Minimum direct gaps across crystals that contain oxygen

The numbers below are calculated, not measured. They give minimum direct gaps for 8 crystals that contain oxygen, from PBE runs in SIESTA. All crystal structures come from an earlier relaxation with PBEsol. The mean atomic mass only depends on the formula. It isn't one of the calculated values.

| crystal | structure | mean atomic mass (u) | minimum direct gap (eV) |
|---|---|---|---|
| CO2 | P6_222 | 14.7 | 6.23 |
| KNbO3 | Amm2 | 36.0 | 2.76 |
| HfSiO4 | P2 | 45.1 | 4.81 |
| ZrHfGe2O8 | C222 | 45.2 | 2.95 |
| NbSbO4 | P2_1/c | 46.4 | 1.99 |
| ScBiO3 | Cc | 60.4 | 2.77 |
| Ba2YTaO6 | P4/mmm | 64.1 | 2.50 |
| TaNO | C2/m | 70.3 | 2.43 |

Crystals with a higher mean atomic mass mostly have a smaller minimum direct gap. It's a tendency, not a rule. The trend breaks for ZrHfGe2O8 and KNbO3. Their mean atomic masses are 45.2 u and 36.0 u, their minimum direct gaps 2.95 eV and 2.76 eV. So ZrHfGe2O8 has the higher mean atomic mass but a larger minimum direct gap.